For 16 crystals that contain silicon, the table gives the volume per atom, formation energy and density as r2SCAN calculations in VASP 6.6.1 yield them.

| crystal | structure | volume per atom (Å³) | formation energy (eV/atom) | density (g/cm³) |
|---|---|---|---|---|
| HfTiMo2Si4 | Pmm2 | 15.58 | -0.30 | 7.07 |
| ZrSi3Ge3C | R3m | 18.77 | 0.17 | 4.48 |
| CoNiSi4 | P4/mmm | 12.63 | -0.43 | 5.04 |
| HfTi7Si8 | Cm | 15.06 | -0.80 | 5.09 |
| Cs2SiF6 | Fm-3m | 19.36 | -3.43 | 3.89 |
| LaAlSi | I4_1md | 22.94 | -0.75 | 4.68 |
| SiC2N4 | Pn-3m | 20.93 | -0.28 | 1.23 |
| GaSi | wurtzite | 21.20 | 0.31 | 3.83 |
| Cs2SiCl5F | I4mm | 29.19 | -2.06 | 3.10 |
| Cd4SiSnO8 | F-43m | 12.92 | -1.69 | 6.65 |
| LiY2Si2 | P4/mbm | 21.51 | -0.73 | 3.72 |
| TiSiO4 | Cmc2_1 | 20.52 | -3.13 | 1.89 |
| W2SiC | R-3m | 12.55 | 0.15 | 13.49 |
| Si2GeSnO8 | P3 | 18.14 | -2.30 | 2.86 |
| ZrTa3Si4 | Cmc2_1 | 15.72 | -0.54 | 9.86 |
| MoSi | P2_13 | 14.35 | -0.32 | 7.18 |

Cs2SiCl5F has the largest volume per atom in the table, 29.19 Å³, and W2SiC the smallest, 12.55 Å³. On the whole, the volume per atom falls as the density rises: where the density is higher, the volume per atom is mostly smaller.

Compare LaAlSi with Si2GeSnO8: the density of LaAlSi, 4.68 g/cm³, exceeds that of Si2GeSnO8, 2.86 g/cm³, yet the volume per atom of LaAlSi, 22.94 Å³, is larger than the 18.14 Å³ of Si2GeSnO8. Heavier atoms make LaAlSi denser than Si2GeSnO8, despite its larger volume per atom. Its mean atomic mass reaches 65 u, while that of Si2GeSnO8 is 31 u.